### Crystals that contain caesium: minimum direct gaps

The values in the following table, the minimum direct gaps of 12 crystals that contain caesium, were obtained from PBE0 calculations in VASP. The geometries were taken from an earlier relaxation with PBEsol, a method different from the one used here. The mean atomic mass listed here follows from the formula and is not an outcome of the calculations.

```
crystal	structure	minimum direct gap (eV)	mean atomic mass (u)
CsRbTiF6	P3m1	7.92	42.25
Cs2LiVO4	Cmc2_1	6.39	48.46
CsPb2Cl5	I4/mcm	5.70	90.57
Cs2NiF6	Fm-3m	5.27	48.72
Cs2TiCl6	Fm-3m	4.41	58.49
Cs2ScCuCl6	P-3m1	4.36	58.70
Cs2PtCl6	Fm-3m	4.22	74.84
CsKS	P4/nmm	4.16	68.02
Cs2InCuCl6	P-3m1	3.72	65.69
Cs2PtBr6	Fm-3m	3.13	104.48
CsAgPb2I6	P4/mmm	2.51	141.66
Cs2PtI6	Fm-3m	1.93	135.81
```

The minimum direct gap ranges from 1.93 eV for Cs2PtI6 up to 7.92 eV for CsRbTiF6. The minimum direct gap and the mean atomic mass largely run against each other: a larger minimum direct gap usually comes with a lower mean atomic mass. CsPb2Cl5 and Cs2ScCuCl6 provide a counterexample. The minimum direct gap of CsPb2Cl5 is larger (5.70 eV against 4.36 eV), but the mean atomic mass of CsPb2Cl5 is higher (90.57 u against 58.70 u). The 3 crystals that contain platinum have a mean minimum direct gap of 3.09 eV, against 4.94 eV for the others. Along the series Cs2PtCl6 4.22 eV, Cs2PtBr6 3.13 eV, Cs2PtI6 1.93 eV, in which a single element moves down its group, the minimum direct gap falls at each step.